For 8 crystals that contain oxygen, the table gives the minimum direct gaps as calculated with PBE0@PBE in GPAW 26.7.0. All crystal structures were relaxed beforehand with PBEsol. The column of mean atomic mass comes from the formula, not from the calculations.

| crystal | mean atomic mass (u) | minimum direct gap (eV) |
|---|---|---|
| IClO (R-3) | 59 | 3.19 |
| NaBiO3 (R-3) | 56 | 3.42 |
| LaYO3 (P3m1) | 55 | 6.98 |
| Zr2HfSiO8 (Pm) | 43 | 5.52 |
| LaAlO3 (R-3c) | 43 | 6.69 |
| KCaZrNbO6 (F-43m) | 36 | 5.01 |
| AlAsO4 (P3_221) | 28 | 6.85 |
| SiCO4 (P6_3mc) | 17 | 8.32 |

Where the mean atomic mass is higher, the minimum direct gap is mostly smaller. LaYO3 runs against this tendency: its mean atomic mass is higher than that of KCaZrNbO6 (55 u vs. 36 u), but its minimum direct gap is larger (6.98 eV vs. 5.01 eV). The mean atomic mass of NaBiO3 (56 u) is close to that of LaYO3 (55 u), whereas their minimum direct gap differs clearly, at 3.42 eV and 6.98 eV.